The mean nearest-neighbour distance and density given here for 12 crystals that contain arsenic were obtained by calculation, using PET-MAD-S 1.6+D3(BJ) as implemented in UPET. The mean atomic mass in the table is not a result of the calculations. It follows directly from the chemical formula.

\begin{tabular}{lrrrr}
\hline
crystal & structure & mean atomic mass (u) & mean nearest-neighbour distance (Å) & density (g/cm³) \\
\hline
Al5AsP4 & I-4 & 33.4 & 2.3691 & 2.680 \\
AlBAs2 & P-4m2 & 46.9 & 2.2436 & 4.385 \\
In3AsP2 & Imm2 & 80.2 & 2.5571 & 5.082 \\
GaAs & wurtzite & 72.3 & 2.4421 & 5.346 \\
AlGaIn2As2P2 & Fmm2 & 67.3 & 2.4437 & 4.685 \\
Sc2In2As3F3 & C2 & 60.1 & 2.3048 & 4.625 \\
As2Te3 & R-3m & 106.5 & 2.8606 & 6.244 \\
ScAl2Ga3As6 & P3m1 & 63.1 & 2.4616 & 4.479 \\
In6SbAsP4 & C2 & 84.1 & 2.5771 & 5.149 \\
Cs4RbCa2As3 & I4/mmm & 92.2 & 3.4404 & 4.043 \\
Al3As2P & Imm2 & 43.6 & 2.3937 & 3.326 \\
Al2AsP & R3m & 40.0 & 2.3845 & 3.104 \\
\hline
\end{tabular}

Of all crystals in the table, As2Te3 has the highest density (6.244 g/cm³) and Al5AsP4 the lowest (2.680 g/cm³). As a general tendency, the density is higher where the mean atomic mass is higher.

Compare Cs4RbCa2As3 with AlGaIn2As2P2. Although Cs4RbCa2As3 has the higher mean atomic mass (92.2 u, against 67.3 u for AlGaIn2As2P2), its density of 4.043 g/cm³ is lower than the 4.685 g/cm³ of AlGaIn2As2P2. Cs4RbCa2As3 is less dense than AlGaIn2As2P2 even though its atoms are heavier. The reason is that they take up more room, with a volume per atom of 37.867 Å³ against 23.840 Å³. Averaged over the 6 crystals that contain aluminium, the density is 3.776 g/cm³. For the remaining crystals the mean is 5.082 g/cm³.